# Results for films that contain barium, mean nearest-neighbour distance and surface energy

The table below lists mean nearest-neighbour distance and surface energy for 10 films that contain barium, all calculated with PET-OMat-S in UPET 0.3.1.

```
crystal	crystal structure	film	mean nearest-neighbour distance (Å)	surface energy (J/m²)
BaRu2As2(101)	I4/mmm	4.0 Å	2.6362	1.160
BaMn2P2(101)	I4/mmm	7.2 Å	2.4522	1.067
BaPd2As2(100)	I4/mmm	9.0 Å	2.6656	0.514
Ba2InBi(010)	Amm2	8.0 Å	3.3464	0.450
BaGe2(110)	I4_1/amd	6.7 Å	2.7463	0.438
Ba2Ca5(100)	C2/m	13.1 Å	3.8932	0.331
Ba2TiO4(001)	I4/mmm	20.2 Å	2.2284	0.312
Ba2Bi(100)	I4/mmm	10.4 Å	3.5782	0.246
BaFe2S3(110)	Cmcm	20.3 Å	2.3690	0.193
BaTiSe3(11-20)	P3m1	4.5 Å	2.5299	-0.086
```

In this table, mean nearest-neighbour distance and surface energy don't appear to be related in any clear way. The mean nearest-neighbour distance of BaRu2As2(101) (2.6362 Å) is close to that of BaPd2As2(100) (2.6656 Å). Their surface energy, however, is 1.160 J/m² and 0.514 J/m² respectively. For Ba2TiO4(001) the mean nearest-neighbour distance is 2.2284 Å, the smallest in the set, whereas Ba2Ca5(100) reaches 3.8932 Å, the largest.